# Calculated maximum zone-centre phonon frequency without LO shift and formation energy of crystals that contain sodium

In the table that follows, 9 crystals that contain sodium are listed together with their maximum zone-centre phonon frequency without LO shift and formation energy, as calculated with SevenNet-l3i5+D3(BJ) in SevenNet.

| crystal | structure | max. phonon at Γ, no LO shift (cm⁻¹) | formation energy (eV/atom) |
|---|---|---|---|
| KNaI2O8 | R-3m | 842.03 | -0.78 |
| NaLiH2S2 | Pm | 2607.16 | -0.80 |
| NaLiTa2S6 | R32 | 480.41 | -1.04 |
| NaAlS2 | I4_1/amd | 489.46 | -1.20 |
| Na2GeO2 | P2_12_12_1 | 675.14 | -1.57 |
| Na2La2Sn3O10 | I4/mmm | 766.02 | -2.21 |
| NaLiTa2O6 | P4/mmm | 904.59 | -2.63 |
| Na2La2Si3O10 | I4/mmm | 1068.59 | -2.82 |
| NaLaZr2O6 | I-42m | 804.19 | -3.18 |

The values of the formation energy extend from -3.18 eV/atom, obtained for NaLaZr2O6, up to -0.78 eV/atom, obtained for KNaI2O8. The values of the maximum zone-centre phonon frequency without LO shift are scattered without apparent order when they are set against the formation energy. Averaged over the 3 crystals that contain lanthanum, the formation energy amounts to -2.74 eV/atom. For the rest of the table the corresponding mean is -1.34 eV/atom.

The calculations do not establish that every one of these crystals can be made, and a number of them exist only on paper.